Calculated formation energy, bulk modulus and product of resistivity and mean free path for crystals that contain bismuth

The table lists formation energy, bulk modulus and product of resistivity and mean free path for 15 crystals that contain bismuth, all calculated with PBEsol in VASP.

| crystal | structure | formation energy (eV/atom) | bulk modulus (GPa) | resistivity × mean free path (×10⁻¹⁶ Ω m²) |
|---|---|---|---|---|
| YBi | rock salt | -0.963 | 59.7 | 51.80 |
| ScBi | rock salt | -0.733 | 65.2 | 39.26 |
| BaBi3 | Cu3Au type | -0.535 | 45.8 | 13.00 |
| BaPd2Bi2 | P4/mmm | -0.500 | 59.4 | 19.16 |
| SrBi3 | Cu3Au type | -0.489 | 48.5 | 12.58 |
| CaBi3 | Cu3Au type | -0.431 | 51.1 | 12.19 |
| LiBi | P4/mmm | -0.402 | 39.3 | 9.72 |
| PdBi | NiAs type | -0.317 | 105.7 | 9.90 |
| PtBi | NiAs type | -0.264 | 122.9 | 9.65 |
| MgNiBi | half-Heusler | -0.230 | 75.7 | 11.30 |
| MgCuBi | half-Heusler | -0.137 | 64.8 | 27.09 |
| Au2SnBi | P-6m2 | -0.123 | 89.7 | 10.92 |
| NiBi | NiAs type | -0.058 | 105.7 | 8.73 |
| TlBi2 | P6/mmm | -0.020 | 47.6 | 10.15 |
| Cu2SnBi | P-6m2 | 0.022 | 87.1 | 9.54 |

At the top of the range sits YBi, with a product of resistivity and mean free path of 51.80 ×10⁻¹⁶ Ω m². NiBi is at the bottom with 8.73 ×10⁻¹⁶ Ω m². Sorting by product of resistivity and mean free path roughly reverses the order by formation energy, with a larger product of resistivity and mean free path usually meaning a lower formation energy. An exception is MgCuBi against CaBi3. Its product of resistivity and mean free path is larger (27.09 ×10⁻¹⁶ Ω m² against 12.19 ×10⁻¹⁶ Ω m²), yet its formation energy is higher (-0.137 eV/atom against -0.431 eV/atom). Also off the trend are MgNiBi and LiBi. The product of resistivity and mean free path of MgNiBi is larger (11.30 ×10⁻¹⁶ Ω m² against 9.72 ×10⁻¹⁶ Ω m²), while its formation energy is higher than that of LiBi (-0.230 eV/atom against -0.402 eV/atom). Similar product of resistivity and mean free path does not mean similar formation energy here. LiBi (9.72 ×10⁻¹⁶ Ω m²) and Cu2SnBi (9.54 ×10⁻¹⁶ Ω m²) reach -0.402 eV/atom and 0.022 eV/atom respectively.